### Mean nearest-neighbour distance and density of crystals that contain tin

MACE calculations with MACE-MPA-0 gave the mean nearest-neighbour distance and density of the 10 crystals that contain tin in the table. The mean atomic mass is taken from the formula, not computed.

```
crystal	structure	mean nearest-neighbour distance (Å)	density (g/cm³)	mean atomic mass (u)
GeSn4C3	P-43m	2.29	6.31	73
La2HgSnO6	R-3	2.18	7.50	69
SrCaSn2O6	Pmma	2.15	5.72	46
Hf3SnO8	I2_12_12_1	2.07	7.61	65
GeSn	P-6m2	2.57	5.48	96
Ti3VCo8Sn4	Pm-3m	2.61	8.59	71
Ca2Sn	P6_3/mmc	3.27	3.64	66
Hf2SiSnO8	P-1	1.90	8.36	53
ZrMn2SnO6	R3	2.10	5.40	42
MgGe2SnSb4	Cm	2.90	6.06	97
```

Sorting by mean nearest-neighbour distance roughly sorts by mean atomic mass as well, with higher mean atomic masses mostly among crystals of larger mean nearest-neighbour distance. Not every pair fits. Although the mean nearest-neighbour distance of Ca2Sn is larger than that of GeSn4C3 (3.27 Å, 2.29 Å), its mean atomic mass, 66 u, is lower than the 73 u of GeSn4C3.

With almost equal mean nearest-neighbour distances, 2.18 Å for La2HgSnO6 and 2.15 Å for SrCaSn2O6, the two crystals still differ clearly in mean atomic mass: 69 u against 46 u. No crystal in the table exceeds Ca2Sn in mean nearest-neighbour distance (3.27 Å), and none falls below Hf2SiSnO8 (1.90 Å).